All values below come from MACE-MPA-0 calculations in MACE and give the density, elastic constant C44 and longitudinal speed of sound of 10 crystals of space group P-6m2 that contain nitrogen.

| crystal | density (g/cm³) | C44 (GPa) | longitudinal speed of sound (km/s) |
|---|---|---|---|
| TiNb4C2N3 | 7.278 | 65.9 | 8.223 |
| TaV2N3 | 9.432 | 59.6 | 6.392 |
| Cr3WN4 | 9.283 | 119.6 | 7.013 |
| ZrHfW2N4 | 13.120 | 78.0 | 5.209 |
| VCrMo2N4 | 7.833 | 166.8 | 8.939 |
| TaMo3N4 | 10.589 | 160.7 | 7.733 |
| TaVN2 | 10.851 | 57.0 | 6.038 |
| Nb4WC2N3 | 9.437 | 113.3 | 7.979 |
| HfTiCN | 9.399 | 104.9 | 6.687 |
| ZrHfCN | 9.801 | 103.1 | 6.510 |

As a rule, where the longitudinal speed of sound is higher, the density is lower. Exceptions exist, among them TaMo3N4 and TaV2N3. The longitudinal speed of sound of TaMo3N4 is higher (7.733 km/s versus 6.392 km/s), while its density is higher (10.589 g/cm³ versus 9.432 g/cm³). Crystals that contain hafnium (3 in the table) average 10.773 g/cm³ in density, against 9.243 g/cm³ for the others.